### The net spin moment per atom, formation energy and volume per atom of crystals that contain manganese

Calculations with OFR2 in VASP yield the net spin moment per atom, formation energy and volume per atom for 12 crystals that contain manganese. These values make up the table. The mean atomic mass is not a result of the calculations. It follows directly from the formula.

```
crystal  structure  net moment per atom (μB)  formation energy (eV/atom)  mean atomic mass (u)  volume per atom (Å³)
MnAu2Sn    Heusler                       1.1                      -0.027                141.90                  18.1
MnPt2Sn    Heusler                       1.0                      -0.374                140.95                  16.2
MnAg2Sn    Heusler                       1.1                       0.161                 97.35                  17.9
MnPd2Sn    Heusler                       1.1                      -0.413                 96.62                  15.9
MnCo2Pb    Heusler                       1.3                       0.186                 95.00                  13.6
MnCo2Sn    Heusler                       1.3                      -0.155                 72.88                  12.9
MnInCo2    Heusler                       1.1                       0.010                 71.91                  12.8
MnNi6Sn      Fm-3m                       0.7                      -0.118                 65.73                  11.7
MnFe2Co     P4/mmm                       1.9                       0.014                 56.39                  11.0
MnFe3        Fm-3m                       1.8                       0.056                 55.62                  10.8
MnFe     CsCl type                       1.5                       0.085                 55.39                  10.8
Mn2N         P-31m                       1.4                      -0.444                 41.29                   9.6
```

The volume per atom is largest for MnAu2Sn (18.1 Å³). It is smallest for Mn2N (9.6 Å³). Where the volume per atom is larger, the mean atomic mass is usually higher too. MnAg2Sn and MnPt2Sn form an exception. The volume per atom of MnAg2Sn (17.9 Å³) is larger than that of MnPt2Sn (16.2 Å³). Even so, the mean atomic mass of MnAg2Sn (97.35 u) is lower than that of MnPt2Sn (140.95 u). Averaged over the 6 crystals that contain tin, the volume per atom is 15.4 Å³. For the remaining crystals the mean is 11.4 Å³. The volume per atom hardly separates MnPt2Sn (16.2 Å³) from MnPd2Sn (15.9 Å³). The mean atomic mass does, with 140.95 u against 96.62 u.